For 15 point defects in crystals that contain germanium, the maximum gap near the Fermi level and distance to the site's neighbours were calculated in VASP at the PBE level and are listed below.

| crystal | crystal structure | defect | max. gap near the Fermi level (eV) | mean distance to neighbours (Å) |
|---|---|---|---|---|
| Ti2Pt2SiGe | P-4m2 | P-doped, cell of 24 atoms | 0.9 | 2.5583 |
| GeSnSe4 | – | 25% In, sheet | 0.4 | 2.7851 |
| Al2Ga2GeO8 | C2/m | Cl-doped, cell of 26 atoms | 2.1 | 2.2030 |
| ZrGeO4 | Pmn2_1 | Bi-doped, cell of 24 atoms | 1.1 | 2.2182 |
| Mg4GeSnO8 | P3m1 | Ag-doped, cell of 28 atoms | 0.9 | 2.3498 |
| MgGe2O5 | Pc | P-doped, cell of 32 atoms | 0.6 | 2.4095 |
| Si14GeSn | P-42m | As-doped, cell of 32 atoms | 0.3 | 2.4577 |
| Si3GeO8 | C2 | 6.25% N | 3.2 | 1.7808 |
| SiGe3O8 | C2/m | 16.7% Ga | 2.0 | 1.9730 |
| TiGe2SnO6 | R3m | Nb-doped, cell of 40 atoms | 1.3 | 2.0290 |
| GeO2 | P4_2/mnm | Cl-doped, cell of 24 atoms | 0.4 | 2.3143 |
| Si5Ge | P3m1 | C-doped, cell of 36 atoms | 0.5 | 2.0077 |
| Si7Ge | C2/m | 3.57% In | 0.5 | 2.5637 |
| RuGeS | Pmn2_1 | Sn-doped, cell of 24 atoms | 0.6 | 2.6082 |
| GeTe | R3m | 6.25% Sb | 0.3 | 3.0689 |

Where distance to the site's neighbours is larger, maximum gap near the Fermi level is usually smaller. Against the tendency, P-doped Ti2Pt2SiGe shows a larger distance to the site's neighbours than Cl-doped GeO2 (2.5583 Å vs. 2.3143 Å), while its maximum gap near the Fermi level is larger (0.9 eV vs. 0.4 eV). Ag-doped Mg4GeSnO8 and C-doped Si5Ge form a further exception. Ag-doped Mg4GeSnO8 has the larger distance to the site's neighbours (2.3498 Å against 2.0077 Å), yet its maximum gap near the Fermi level (0.9 eV) is larger than that of C-doped Si5Ge (0.5 eV).